Shear modulus and minimum optical phonon frequency, calculated with SevenNet-0 in SevenNet 0.13.0, for 19 crystals of space group I-4. Values are below.

| crystal | shear modulus (GPa) | min. optical phonon at Γ (cm⁻¹) |
|---|---|---|
| InCu2BTe4 | 12.86 | 46.13 |
| AlIn4Sb5 | 12.64 | 47.63 |
| WPb2TeO8 | 18.39 | 47.97 |
| ZnAgSbO4 | 13.45 | 51.22 |
| NiCu2PbS4 | 10.28 | 52.09 |
| Cd4SiGeO8 | 22.29 | 54.48 |
| AlGaCdSe4 | 15.41 | 58.21 |
| Mg2SiSnAs4 | 14.70 | 62.38 |
| Zn2GeSnAs4 | 14.95 | 64.00 |
| La2NbVO8 | 33.79 | 93.49 |
| Zn4SiGeO8 | 39.16 | 93.85 |
| Li2ZnSnS4 | 16.87 | 94.01 |
| Lu2NbVO8 | 35.42 | 94.85 |
| LuYV2O8 | 52.66 | 109.63 |
| YV2InO8 | 36.90 | 110.29 |
| Si9Sn | 38.71 | 114.53 |
| Al5As4P | 36.62 | 117.12 |
| LiPbBO4 | 26.68 | 147.46 |
| Mg2SiSnN4 | 72.70 | 218.18 |

Shear modulus runs from 10.28 GPa for NiCu2PbS4 up to 72.70 GPa for Mg2SiSnN4. Where the minimum optical phonon frequency is higher, the shear modulus is mostly higher as well. Compare LiPbBO4 and Zn4SiGeO8. LiPbBO4 has the higher minimum optical phonon frequency, 147.46 cm⁻¹ against 93.85 cm⁻¹. But its shear modulus is lower, 26.68 GPa against 39.16 GPa. Mean shear modulus for the 4 crystals that contain vanadium: 39.69 GPa. For the rest: 24.38 GPa.